## Calculated heat capacity at 300 K and Grüneisen parameter for crystals that contain magnesium

For 11 crystals that contain magnesium, the table gives the heat capacity at 300 K and Grüneisen parameter as calculated with PET-OMAD-S using UPET.

| crystal | isobaric heat capacity at 300 K (J/(K·mol of atoms)) | Grüneisen parameter at 300 K |
|---|---|---|
| Mg3PbSe4 (Pm-3m) | 25.25 | 2.22 |
| Mg4Ag3AuSb4 (P-43m) | 24.82 | 1.99 |
| Na4MgZn3As4 (I-42m) | 24.72 | 1.55 |
| Mg6SbAs3 (Cm) | 24.16 | 1.81 |
| SrCaMg4Sb4 (C2/m) | 24.15 | 1.30 |
| Li4MgZn3As4 (P-43m) | 23.00 | 1.23 |
| MgZnSeS (R3m) | 22.94 | 0.74 |
| Li4Mg3ZnAs4 (P-43m) | 22.90 | 1.24 |
| MgZn3O4 (Cm) | 19.81 | 0.50 |
| Mg3ZnO4 (Cm) | 18.91 | 0.48 |
| MgHf2B6 (R-3m) | 16.54 | 1.46 |

In most cases, a crystal with a larger Grüneisen parameter also has a higher heat capacity at 300 K. One exception is MgHf2B6. It has a larger Grüneisen parameter than MgZnSeS, 1.46 against 0.74, but a lower heat capacity at 300 K, 16.54 J/(K·mol of atoms) against 22.94 J/(K·mol of atoms).